**Poisson's ratio and elastic constant C13 across crystals that contain niobium**

The table below covers 11 crystals that contain niobium. The Poisson's ratio and elastic constant C13 in it were calculated with SevenNet-0, using SevenNet.

```json
[
  {"crystal": "Li2TaNbO6", "structure": "R-3", "Poisson's ratio": 0.235, "C13 (GPa)": 89.3},
  {"crystal": "Ba3Zr2NbO9", "structure": "P4/mmm", "Poisson's ratio": 0.277, "C13 (GPa)": 88.6},
  {"crystal": "BaCaScNbO6", "structure": "R3", "Poisson's ratio": 0.279, "C13 (GPa)": 79.5},
  {"crystal": "Ti3Nb2N5", "structure": "R-3m", "Poisson's ratio": 0.340, "C13 (GPa)": 234.3},
  {"crystal": "ScNbInC", "structure": "P6_3mc", "Poisson's ratio": 0.354, "C13 (GPa)": 91.0},
  {"crystal": "TaNb5C3N3", "structure": "P-62m", "Poisson's ratio": 0.355, "C13 (GPa)": 195.8},
  {"crystal": "Nb2Se5", "structure": "I4/mmm", "Poisson's ratio": 0.365, "C13 (GPa)": 37.6},
  {"crystal": "NbAlRu2", "structure": "P4/mmm", "Poisson's ratio": 0.394, "C13 (GPa)": 197.0},
  {"crystal": "NbPt6Mo", "structure": "P-6m2", "Poisson's ratio": 0.404, "C13 (GPa)": 204.5},
  {"crystal": "NbFe6Sn6", "structure": "P6/mmm", "Poisson's ratio": 0.439, "C13 (GPa)": 72.6},
  {"crystal": "Nb7Pt6", "structure": "R-3m", "Poisson's ratio": 0.443, "C13 (GPa)": 168.1}
]
```

For Poisson's ratio, the two ends are Nb7Pt6 at 0.443 and Li2TaNbO6 at 0.235. For elastic constant C13 and Poisson's ratio, there's no clear pattern across the table. Compare Li2TaNbO6 and ScNbInC. Their elastic constant C13 is nearly the same, 89.3 GPa and 91.0 GPa, but their Poisson's ratio differs clearly, 0.235 against 0.354. Averaged over the 3 crystals that contain oxygen, the Poisson's ratio is 0.264, while the others come to 0.387.